# The density, maximum atomic spin moment and mean nearest-neighbour distance of crystals of three elements

We calculated the density, maximum atomic spin moment and mean nearest-neighbour distance for 19 crystals of three elements with LDA in GPAW. The results are given in the table. The mean atomic mass in the table was not a result of the calculations but followed directly from the formula.

| crystal | structure | density (g/cm³) | max. spin moment of an atom (μB) | mean atomic mass (u) | mean nearest-neighbour distance (Å) |
|---|---|---|---|---|---|
| CaFeH3 | cubic perovskite | 4.09 | 0.886 | 20 | 1.85 |
| Li6NiCl8 | Fm-3m | 2.62 | 1.410 | 26 | 2.42 |
| AlFe3H | Pm-3m | 7.01 | 1.849 | 39 | 1.94 |
| MnAl2Ni | P4/mmm | 5.91 | 1.856 | 42 | 2.47 |
| VBeFe2 | Heusler | 7.32 | 0.379 | 43 | 2.33 |
| MnFe2Si | Heusler | 7.87 | 2.265 | 49 | 2.37 |
| TiBrCl | P4/nmm | 4.48 | 1.383 | 54 | 2.69 |
| NbAlCo2 | Heusler | 7.95 | 0.723 | 59 | 2.53 |
| MnGaNi2 | I4/mmm | 8.96 | 2.917 | 61 | 2.47 |
| BaMn2P2 | P-3m1 | 5.72 | 1.415 | 62 | 2.40 |
| TaCrC2 | R-3m | 11.31 | 0.721 | 64 | 2.09 |
| AlFe2Sn | Heusler | 8.49 | 0.035 | 64 | 2.54 |
| Zr2Fe3Ge | P6_3/mmc | 8.51 | 1.382 | 70 | 2.54 |
| TaMnGe4 | C2/m | 10.16 | 0.993 | 88 | 2.60 |
| MnInPd2 | Heusler | 10.50 | 3.625 | 96 | 2.70 |
| CdNiPd2 | Pmm2 | 11.33 | 0.265 | 96 | 2.65 |
| Ta2MnFe | P4/mmm | 14.56 | 0.740 | 118 | 2.60 |
| FeNi3Pt4 | P-4m2 | 16.60 | 2.805 | 127 | 2.60 |
| VGaPt2 | Heusler | 14.87 | 1.217 | 128 | 2.65 |

Comparing the columns for density and maximum atomic spin moment revealed no clear tendency in either direction. The maximum atomic spin moment was largest for MnInPd2 and smallest for AlFe2Sn, with values of 3.625 μB and 0.035 μB. With LDA, calculated volumes are usually a little too small, so the densities came out slightly high.